**Crystals with the zinc-blende structure: shear modulus, lattice parameter a and minimum direct gap**

The table lists the shear modulus, lattice parameter a and minimum direct gap of 13 crystals with the zinc-blende structure, calculated with rev-vdW-DF2 in CP2K 2026.2.

\begin{tabular}{lrrr}
\hline
crystal & shear modulus (GPa) & a (Å) & minimum direct gap (eV) \\
\hline
BN & 380 & 3.624 & 8.773 \\
BP & 163 & 4.534 & 3.483 \\
GaN & 101 & 4.554 & 1.415 \\
BAs & 124 & 4.810 & 3.305 \\
SnC & 85 & 5.112 & 1.139 \\
BSb & 84 & 5.287 & 2.646 \\
CuCl & 6 & 5.393 & 0.305 \\
LiCl & 8 & 5.482 & 5.833 \\
AlAs & 40 & 5.728 & 1.887 \\
AgCl & 0 & 6.000 & 1.084 \\
SiSn & 37 & 6.083 & 0.455 \\
AlSb & 29 & 6.229 & 1.305 \\
CdTe & 12 & 6.616 & 0.478 \\
\hline
\end{tabular}

Crystals with a higher shear modulus mostly have a smaller lattice parameter a. This does not hold for SiSn and CuCl: SiSn has the higher shear modulus of the two, 37 GPa compared with 6 GPa, while its lattice parameter a of 6.083 Å is larger than the 5.393 Å of CuCl. CdTe and AgCl form another exception. Although CdTe has a higher shear modulus than AgCl (12 GPa and 0 GPa), the lattice parameter a of CdTe (6.616 Å) is larger than that of AgCl (6.000 Å).